Shear modulus, bulk modulus and mean nearest-neighbour distance of crystals that contain magnesium

The table below lists the shear modulus, bulk modulus and mean nearest-neighbour distance of 14 crystals that contain magnesium. All values were calculated with MACE-MPA-0 in MACE 0.3.16.

```
crystal,structure,shear modulus (GPa),bulk modulus (GPa),mean nearest-neighbour distance (Å)
Mg2Hf,cubic Laves,38,74,2.9978
Mg3CdO4,C2/m,80,138,2.1310
CaMgO2,Pmn2_1,33,83,2.0936
Mg2SiSnN4,Ama2,72,143,1.8855
MgCdO2,Cm,28,94,2.0508
Mg5HgO6,C2/m,69,140,2.0946
MgZnCu2O4,Pmmm,48,171,2.1217
CaMgNb2P4,P4/mmm,53,90,2.6069
BaMg4,I4/mmm,7,23,3.1883
Mg4Cu4AsP3,P-43m,29,78,2.5218
Mg2Pb2Te3Se,Pmmm,22,43,3.0625
MgMn2CdO4,Pm,25,94,2.0535
MgHg3S2O2,P3m1,14,57,2.3279
MgTiZnSnO6,R3,54,121,1.9725
```

Among these crystals, the mean nearest-neighbour distance is largest for BaMg4 (3.1883 Å) and smallest for Mg2SiSnN4 (1.8855 Å). When the crystals are compared, those with a larger mean nearest-neighbour distance usually show a lower bulk modulus, though there may be exceptions. An exception is MgZnCu2O4: its mean nearest-neighbour distance is larger than that of MgCdO2 (2.1217 Å against 2.0508 Å), yet its bulk modulus is higher (171 GPa against 94 GPa). Although the mean nearest-neighbour distance of CaMgO2 (2.0936 Å) is almost equal to that of MgZnCu2O4 (2.1217 Å), the bulk modulus differs clearly: 83 GPa against 171 GPa.